### Crystals of four elements: mean nearest-neighbour distance, effective electron mass and density

Below are mean nearest-neighbour distance, effective electron mass and density of 9 crystals of four elements. None of the values is measured. They were computed in SIESTA with WC. The formula determines the mean atomic mass. No calculation was involved.

| crystal | mean nearest-neighbour distance (Å) | mean atomic mass (u) | electron mass (mₑ) | density (g/cm³) |
|---|---|---|---|---|
| MgZnTeSe (Pmm2) | 2.576 | 74.1 | 0.13 | 4.38 |
| Al4In2Sb3As3 (Cm) | 2.567 | 77.3 | 0.05 | 4.59 |
| Al2Ga3InP6 (P3m1) | 2.392 | 47.0 | 0.17 | 3.63 |
| KLaSn2O6 (P4/mmm) | 2.205 | 51.1 | 0.17 | 6.18 |
| NaLiBi2O6 (R3) | 2.159 | 54.4 | 0.32 | 6.58 |
| GaIn2BiO6 (R3) | 2.090 | 60.4 | 0.54 | 7.81 |
| ZnGaTlO4 (R3m) | 2.004 | 57.6 | 0.12 | 7.72 |
| Ba2SrCaO8 (Immm) | 1.859 | 44.2 | 0.64 | 5.02 |
| AlCuC2O6 (R-3) | 1.456 | 21.1 | 1.21 | 3.89 |

For effective electron mass, AlCuC2O6 leads with 1.21 mₑ. Al4In2Sb3As3 comes last with 0.05 mₑ. Sorting by effective electron mass roughly reverses the order by mean atomic mass. The crystals with a larger effective electron mass mostly show a lower mean atomic mass. Compare GaIn2BiO6 with Al2Ga3InP6. The effective electron mass of GaIn2BiO6 is larger, at 0.54 mₑ against 0.17 mₑ. The mean atomic mass of GaIn2BiO6 is higher, at 60.4 u against 47.0 u. This breaks the trend. Mean effective electron mass: 0.50 mₑ for the 6 crystals that contain oxygen, 0.12 mₑ for all others.